**Calculated shear modulus, bulk modulus and volume per atom of crystals of space group C2/m**

For 18 crystals of space group C2/m, the shear modulus, bulk modulus and volume per atom were obtained from GFN1-xTB calculations carried out with tblite, and the results are collected in the following table. The calculations say nothing about whether all of these crystals can be prepared, and some of them have so far existed only on paper.

| crystal | shear modulus (GPa) | bulk modulus (GPa) | volume per atom (Å³) |
|---|---|---|---|
| Ti2VCN2 | 113.2 | 236.01 | 8.704 |
| TaW6 | 153.3 | 309.39 | 16.592 |
| HfTi3C4 | 130.2 | 227.04 | 10.374 |
| Ru3PbO8 | 58.4 | 129.84 | 11.812 |
| Ti2MoSnS8 | 22.2 | 32.45 | 18.845 |
| ZrTi7N8 | 112.0 | 229.85 | 9.203 |
| TiRu3O8 | 59.5 | 157.25 | 10.178 |
| ZrTi2MoS8 | 14.5 | 26.84 | 19.859 |
| CdPb5Se6 | 28.4 | 45.55 | 26.128 |
| Ti5CN4 | 109.1 | 240.15 | 9.324 |
| B3AsN2 | 77.8 | 129.93 | 9.546 |
| LiAg3I4 | 17.2 | 51.41 | 28.104 |
| Ti2NbMoS8 | 17.4 | 27.57 | 17.462 |
| Ti3CN2 | 116.7 | 246.28 | 9.425 |
| NaAg4Br5 | 10.1 | 44.50 | 24.696 |
| Si3Sn | 36.2 | 83.64 | 23.898 |
| Ti3SiS8 | 59.1 | 67.42 | 16.826 |
| ZnGa4CdO8 | 37.4 | 97.09 | 11.490 |

At the upper end of the range of shear moduli stands TaW6 with 153.3 GPa, and at the lower end NaAg4Br5 with 10.1 GPa. A higher bulk modulus is usually accompanied by a higher shear modulus in this table. An exception is Ti5CN4 compared with HfTi3C4. Its bulk modulus is higher: 240.15 GPa versus 227.04 GPa. Its shear modulus is lower: 109.1 GPa versus 130.2 GPa.